Table of minimum optical phonon frequency, elastic constant C44 and elastic constant C33 for crystals of three elements

This entry collects minimum optical phonon frequency, elastic constant C44 and elastic constant C33 of 16 crystals of three elements, each obtained with PET-OMAD-S in UPET 0.3.1.

```
crystal            min. optical phonon at Γ (cm⁻¹)  C44 (GPa)  C33 (GPa)
ZrW2N3 (P-3m1)                               101.3     162.84     404.70
NaTaN2 (R-3m)                                -79.5      50.74     190.38
Sc3V3N8 (P-6)                                 66.4      22.25     231.85
Ti3Nb2N5 (I4/mmm)                            106.9     111.15     543.99
MgCd3Te4 (P-4m2)                              30.9      17.26      48.23
Zr4P4C (I4/mmm)                               28.4       3.69     103.25
Rb3Lu2P3 (R-3m)                              -41.4       1.94      33.80
TaNb4C5 (P-6m2)                               65.2      72.60     606.74
Zr4AuP (P4/mcc)                               57.5      57.41     132.17
NaAlS2 (I-42d)                                91.9      21.34      28.48
In4AsP3 (R3m)                                 39.0      25.74     116.27
Zr3Ge3N8 (R3)                                 99.3      47.66      11.54
SrAl2Ag2 (I4/mmm)                             64.1      25.24      84.16
Zn2CuAg (P4/mmm)                             105.5      74.08     117.63
GeSnSe4 (I-4)                                 43.3      17.37      31.58
Si3Sn2C5 (R3m)                                75.5      95.05     419.65
```

Where the elastic constant C44 is higher, the elastic constant C33 is mostly higher too. Compare Zr3Ge3N8 with Zr4P4C: the elastic constant C44 is 47.66 GPa against 3.69 GPa, while the elastic constant C33 is 11.54 GPa against 103.25 GPa, so the elastic constant C33 of Zr3Ge3N8 is lower despite its higher elastic constant C44. The mean elastic constant C33 is 376.55 GPa for the 3 crystals that contain carbon and 151.91 GPa for all others. The elastic constant C33 ranges from 11.54 GPa for Zr3Ge3N8 to 606.74 GPa for TaNb4C5.

The table reports imaginary phonon frequencies as negative numbers. Any negative entry marks the structure as unstable in its current form.